**Computed values for crystals with the rutile structure: lattice parameter a and maximum zone-centre phonon frequency without LO shift**

The table covers 7 crystals with the rutile structure. Its columns give the lattice parameter a and maximum zone-centre phonon frequency without LO shift, as calculated with r2SCAN in the unnamed plane-wave code.

\begin{tabular}{lrr}
\hline
crystal & a (Å) & max. phonon at Γ, no LO shift (cm⁻¹) \\
\hline
RuO2 & 4.48 & 711 \\
MoO2 & 4.91 & 687 \\
PbO2 & 4.99 & 639 \\
TiS2 & 5.86 & 404 \\
ZrO2 & 4.87 & 778 \\
TiO2 & 4.60 & 812 \\
HfO2 & 4.84 & 801 \\
\hline
\end{tabular}

The table shows a tendency. The higher the maximum zone-centre phonon frequency without LO shift, the smaller the lattice parameter a, in most cases. HfO2 goes against this tendency when set beside RuO2. Its maximum zone-centre phonon frequency without LO shift is higher (801 cm⁻¹ against 711 cm⁻¹). Its lattice parameter a is larger (4.84 Å against 4.48 Å). Down the group, the maximum zone-centre phonon frequency without LO shift changes direction: TiO2 812 cm⁻¹, ZrO2 778 cm⁻¹, HfO2 801 cm⁻¹. The lowest maximum zone-centre phonon frequency without LO shift is found for TiS2, with 404 cm⁻¹. The highest is found for TiO2, with 812 cm⁻¹.